What follows is a table of band gaps for 11 crystals that contain zinc, computed with VASP at the LAK level. The calculations start from crystal structures that had previously been relaxed with PBE. The mean atomic mass in the table is not a result of the calculations but follows directly from the chemical formula.

```json
[
  {"crystal": "LiNbZnO4", "structure": "P4_322", "mean atomic mass (u)": 32.75, "band gap (eV)": 4.53},
  {"crystal": "ZrTiZn2O6", "structure": "R3", "mean atomic mass (u)": 36.58, "band gap (eV)": 3.81},
  {"crystal": "ZnWO4", "structure": "P2/c", "mean atomic mass (u)": 52.20, "band gap (eV)": 3.27},
  {"crystal": "Zn4BeSe5", "structure": "I-4m2", "mean atomic mass (u)": 66.54, "band gap (eV)": 2.57},
  {"crystal": "Zn3CdSe2S2", "structure": "Cmm2", "mean atomic mass (u)": 66.33, "band gap (eV)": 2.10},
  {"crystal": "ZnGeP2", "structure": "I-42d", "mean atomic mass (u)": 49.99, "band gap (eV)": 1.83},
  {"crystal": "K4ZnP2", "structure": "R-3m", "mean atomic mass (u)": 40.53, "band gap (eV)": 1.37},
  {"crystal": "ZnHgBiCl", "structure": "P3m1", "mean atomic mass (u)": 127.60, "band gap (eV)": 0.00},
  {"crystal": "ZnHg5Se5S", "structure": "Pm", "mean atomic mass (u)": 124.60, "band gap (eV)": 0.00},
  {"crystal": "CaZn5", "structure": "P6/mmm", "mean atomic mass (u)": 61.16, "band gap (eV)": 0.00},
  {"crystal": "ZnW6SiSe6", "structure": "P-6", "mean atomic mass (u)": 119.31, "band gap (eV)": 0.00}
]
```

For the 3 crystals that contain oxygen, the mean band gap comes to 3.87 eV, against 0.98 eV for the other entries. In general, the mean atomic mass runs against the band gap: where the band gap is larger, the mean atomic mass is usually lower. An example that runs the other way is Zn4BeSe5, whose band gap of 2.57 eV is larger than the 1.37 eV of K4ZnP2, while its mean atomic mass, 66.54 u, is higher than the 40.53 u found for K4ZnP2.

These results do not establish that all of the crystals can be made. Some of them exist only on paper.